Calculated lattice parameter b, effective electron mass and mean nearest-neighbour distance of crystals of space group Imm2 that contain oxygen

For 8 crystals of space group Imm2 that contain oxygen, the lattice parameter b, effective electron mass and mean nearest-neighbour distance were calculated with LAK using VASP 6.6.1, and the results are given below.

| crystal | b (Å) | electron mass (mₑ) | mean nearest-neighbour distance (Å) |
|---|---|---|---|
| BaSrPb2O6 | 8.55 | 0.477 | 2.28 |
| TiSnPb2O6 | 8.07 | 1.443 | 2.07 |
| ZrTiPb2O6 | 8.12 | 1.003 | 2.05 |
| LaLuAl2O6 | 7.52 | 0.848 | 1.99 |
| Hf2SiGeO8 | 6.53 | 0.448 | 1.86 |
| SiGeSn2O8 | 6.50 | 0.271 | 1.86 |
| Zr2SiGeO8 | 6.57 | 0.570 | 1.86 |
| Ti2SiGeO8 | 6.33 | 1.571 | 1.85 |

The mean nearest-neighbour distance and the lattice parameter b largely increase together: the larger the lattice parameter b, the larger the mean nearest-neighbour distance in most cases. One deviation is found for ZrTiPb2O6 and TiSnPb2O6. The lattice parameter b is 8.12 Å for ZrTiPb2O6 and 8.07 Å for TiSnPb2O6, while the mean nearest-neighbour distance is 2.05 Å and 2.07 Å, so the mean nearest-neighbour distance of ZrTiPb2O6 is smaller despite its larger lattice parameter b.